## Summary of maximum atomic spin moment and density of states near the Fermi level across point defects in crystals that contain arsenic

Entries: 8 point defects in crystals that contain arsenic. Columns: maximum atomic spin moment and density of states near the Fermi level, as calculated with PBEsol in VASP 6.6.1.

| crystal | crystal structure | defect | max. spin moment of an atom (μB) | DOS within 0.4 eV of the Fermi level (states/eV per atom) |
|---|---|---|---|---|
| Fe2As | P4/nmm | Mn-doped, cell of 24 atoms | 2.1 | 1.01 |
| MnCrAs | P4/nmm | V-doped, cell of 24 atoms | 2.7 | 0.93 |
| V3As2Se3 | P-62m | Si-doped, cell of 24 atoms | 1.0 | 0.80 |
| CaCo2As2 | I4/mmm | 10% Cu | 0.6 | 0.66 |
| LiFeAs | P4/nmm | Ni-doped, cell of 24 atoms | 1.2 | 0.65 |
| MnRhAs | P-62m | 11.1% Cu | 3.3 | 0.54 |
| Li2Fe2AsP | P4mm | As vacancy, cell of 23 atoms | 1.8 | 0.54 |
| ScMnAsO | P4/nmm | Hf-doped, cell of 32 atoms | 1.7 | 0.36 |

The density of states near the Fermi level ranges from 0.36 states/eV per atom for Hf-doped ScMnAsO to 1.01 states/eV per atom for Mn-doped Fe2As. No clear link between the maximum atomic spin moment and the density of states near the Fermi level is visible here.